Results for crystals of space group Fm-3m that contain fluorine: volumes per atom

For 11 crystals of space group Fm-3m that contain fluorine, the volumes per atom were calculated with UPET at the PET-OMat-S level. The results are given in the table. The column for the mean atomic mass is given by the formula and does not depend on the calculations.

```
crystal    mean atomic mass (u)  volume per atom (Å³)
K2NiF6                       28                 15.60
Rb2InCuF6                    46                 16.65
K3CoF6                       29                 16.66
YF3                          36                 10.88
SbF3                         45                 11.39
RbKCa2F6                     32                 18.21
HfNiF6                       44                 16.24
Cs2RbBiF6                    67                 24.76
CaMnF6                       26                 17.27
ZrNiF6                       33                 16.48
TiNiF6                       28                 14.81
```

For the crystals listed, the mean atomic mass does not follow the volume per atom in any evident way. Of all entries, Cs2RbBiF6 has the largest volume per atom and YF3 the smallest, with 24.76 Å³ and 10.88 Å³ respectively. The mean volume per atom is 19.87 Å³ for the 3 crystals that contain rubidium and 14.92 Å³ for those that do not.